**Computed densities of states near the Fermi level for crystals of four elements**

In this section I turn to 10 crystals of four elements. Their densities of states near the Fermi level, as listed below, come from calculations with LAK that I carried out in VASP. The atomic positions and cell shapes are those obtained by an earlier relaxation with r2SCAN. I have included the mean atomic mass for reference. It is taken from the formula, not computed.

```
crystal      structure  mean atomic mass (u)  DOS within 0.2 eV of the Fermi level (states/eV per atom)
KScNb2O6         I-42m                  36.6                                                      0.601
SrYFe2O5        P4/mmm                  40.9                                                      0.147
ZrMoCN             R3m                  53.3                                                      0.369
NaLiTa2S6         Cmmm                  58.4                                                      0.108
AlRuBi2O6       P4/mmm                  64.2                                                      0.277
HfTi3Si2Ge2         Pm                  65.4                                                      0.264
ZrPtP2Cl2         P2/m                  69.9                                                      0.236
SrPd2GeAs         I4mm                  89.6                                                      0.435
NiCuAg4Sn2          Pm                  98.9                                                      0.331
Hg4Te2SeS         C2/m                 146.1                                                      0.531
```

No crystal in the table exceeds KScNb2O6 in density of states near the Fermi level (0.601 states/eV per atom), and none falls below NaLiTa2S6 (0.108 states/eV per atom). Between mean atomic mass and density of states near the Fermi level the table shows no evident connection.